**Crystals that contain oxygen: calculated band gaps**

Using LDA calculations run in SIESTA, the band gaps were determined for 9 crystals that contain oxygen. The results are shown below. The column for the mean atomic mass requires no calculation, as its values are determined by the chemical formula alone.

```
crystal  structure  mean atomic mass (u)  band gap (eV)
BPO4           I-4                 17.63            7.8
SiO2      P4_32_12                 20.03            5.8
SiO2          Ama2                 20.03            6.4
SiO2           R32                 20.03            6.4
SiO2         I-42d                 20.03            6.5
MgO      rock salt                 20.15            4.7
CuWO4          P-1                 51.90            0.0
La2O3         P321                 65.16            1.2
BiBrO       P4/nmm                101.63            2.0
```

In these crystals, a higher mean atomic mass generally goes along with a smaller band gap. A counterexample is provided by BiBrO, whose mean atomic mass of 101.63 u is higher than the 51.90 u of CuWO4, while its band gap of 2.0 eV is larger than that of CuWO4, which is 0.0 eV. Among all entries, the largest band gap is found for BPO4 and the smallest band gap for CuWO4, with values of 7.8 eV and 0.0 eV respectively. It is well established that LDA usually gives band gaps smaller than those measured.